The table lists the volume per atom, formation energy and density of 9 crystals that contain selenium, calculated with r2SCAN in VASP. Unlike the other columns, the mean atomic mass comes from the formula alone.

\begin{tabular}{lrrrr}
\hline
crystal & volume per atom (Å³) & formation energy (eV/atom) & density (g/cm³) & mean atomic mass (u) \\
\hline
Mg5HgSe2S4 (P3m1) & 24.320 & -1.35 & 3.5 & 51 \\
CaMg3Se4 (Pm-3m) & 22.050 & -1.62 & 4.0 & 54 \\
SnSe2O6 (Pa-3) & 15.491 & -1.17 & 4.4 & 41 \\
MgSnSeC (Amm2) & 21.045 & 0.01 & 4.6 & 58 \\
ScAl2GaSe6 (R3) & 21.759 & -1.03 & 4.9 & 64 \\
ZnCd3Se2S2 (P3m1) & 25.607 & -0.76 & 5.1 & 78 \\
Mg2Ag4GeSnSe8 (C2) & 26.563 & -0.57 & 5.1 & 81 \\
Sn2SeS (P4/mmm) & 25.838 & -0.39 & 5.6 & 87 \\
TaNbSe8 (P422) & 22.907 & -0.58 & 6.6 & 91 \\
\hline
\end{tabular}

Mean atomic mass and density tend to rise together, with a higher mean atomic mass mostly paired with a higher density. Compare Mg5HgSe2S4 with SnSe2O6: mean atomic mass 51 u against 41 u, density 3.5 g/cm³ against 4.4 g/cm³. The mean atomic mass of Mg5HgSe2S4 is higher, and still its density is lower. With more room per atom (24.320 Å³ against 15.491 Å³), Mg5HgSe2S4 ends up less dense than SnSe2O6, even though its atoms are heavier. The density is highest for TaNbSe8 and lowest for Mg5HgSe2S4, at 6.6 g/cm³ and 3.5 g/cm³. Such calculations leave open whether all of these crystals can be made. Several exist only on paper.